Minimum optical phonon frequency, maximum zone-centre phonon frequency without LO shift, Young's modulus and bulk modulus of crystals that contain silicon

For each of 9 crystals that contain silicon, the workflow calculated the minimum optical phonon frequency, maximum zone-centre phonon frequency without LO shift, Young's modulus and bulk modulus with PET-OMat-S, using UPET. The results are collected in the following table.

```
crystal             min. optical phonon at Γ (cm⁻¹)  max. phonon at Γ, no LO shift (cm⁻¹)  Young's modulus (GPa)  bulk modulus (GPa)
HfSi3Ge2C2 (P3m1)                              59.0                                 708.1                    120               102.6
Co7NiSi8 (R3)                                 173.7                                 435.0                    285               218.7
Co3PtSi8 (Pmmm)                                85.2                                 411.8                    132               159.8
Si9C (Cm)                                     126.9                                 709.2                    161                97.7
TaSi4Ge5 (Cm)                                  22.3                                 454.2                     72                69.0
WMoSi4 (Pmmn)                                 131.1                                 445.3                    382               208.8
TiVSi2Ge2 (F222)                              119.8                                 410.0                    249               140.3
Ti4Co7Si3Ge3 (R3m)                             84.2                                 414.1                    267               177.3
Co3RuSi8 (Pmmm)                               100.0                                 360.4                    139               165.4
```

Among all entries, Co7NiSi8 shows the highest minimum optical phonon frequency and TaSi4Ge5 the lowest minimum optical phonon frequency, with values of 173.7 cm⁻¹ and 22.3 cm⁻¹ respectively. In general, a higher minimum optical phonon frequency goes along with a higher Young's modulus in these crystals, with some exceptions.

A counterexample appears with Si9C and Ti4Co7Si3Ge3: with 126.9 cm⁻¹ against 84.2 cm⁻¹, Si9C has the higher minimum optical phonon frequency, and still its Young's modulus is lower, at 161 GPa compared with 267 GPa. Although the minimum optical phonon frequency of Co3PtSi8 (85.2 cm⁻¹) is close to that of Ti4Co7Si3Ge3 (84.2 cm⁻¹), their Young's modulus differs clearly, at 132 GPa against 267 GPa.